**Band gap and maximum zone-centre phonon frequency without LO shift of crystals that contain caesium: calculated values**

Using SIESTA 5.4.2 and PBEsol, we determined the band gap and maximum zone-centre phonon frequency without LO shift of 8 crystals that contain caesium. The table summarizes these results.

| crystal | band gap (eV) | max. phonon at Γ, no LO shift (cm⁻¹) |
|---|---|---|
| CsBaH3 (cubic perovskite) | 1.961 | 996.87 |
| Cs2TlNiF6 (Fm-3m) | 0.000 | 436.44 |
| CsRbLi4Br6 (C2/m) | 4.386 | 333.56 |
| Cs2PdBr6 (Fm-3m) | 0.349 | 249.90 |
| CsZn2Al2 (I4/mmm) | 0.000 | 246.38 |
| Cs2PdI6 (Fm-3m) | 0.000 | 201.39 |
| CsRbInAgI6 (F-43m) | 0.000 | 142.79 |
| CsKBr2 (P-3m1) | 4.404 | 130.12 |

A mean band gap of 3.046 eV was found for the 3 crystals that contain bromine, and one of 0.392 eV for the rest. We found no systematic connection between the maximum zone-centre phonon frequency without LO shift and the band gap here. PBEsol typically underestimates band gaps relative to measurement.